For 7 films that contain nitrogen, the band gap, ionisation energy and electron affinity given below were calculated with TASK using VASP. The structures used here had first been relaxed with HSE06.

```
crystal	crystal structure	film	band gap (eV)	ionisation energy (eV)	electron affinity (eV)
TaNO(100)	P2_1/c	14.7 Å	2.5	6.9	4.409
CdGeN2(010)	Pna2_1	13.7 Å	2.0	5.6	3.688
InAlN2(010)	Pna2_1	10.0 Å	2.4	5.5	3.073
HC2N3(110)	Cmc2_1	11.6 Å	3.8	6.7	2.920
Mg3N2(10-10)	P6_3/mmc	9.0 Å	1.4	2.8	1.389
SiN2(001)	Pa-3	6.7 Å	4.6	5.8	1.186
Ba3ZnN2O(110)	P4/mmm	14.4 Å	1.3	1.9	0.603
```

A larger band gap tends to go with a higher ionisation energy in this table. SiN2(001) and TaNO(100) go against this tendency: SiN2(001) has the larger band gap (4.6 eV against 2.5 eV), yet its ionisation energy, 5.8 eV, is lower than that of TaNO(100), 6.9 eV. SiN2(001) has the largest band gap in the table, 4.6 eV, and Ba3ZnN2O(110) the smallest, 1.3 eV.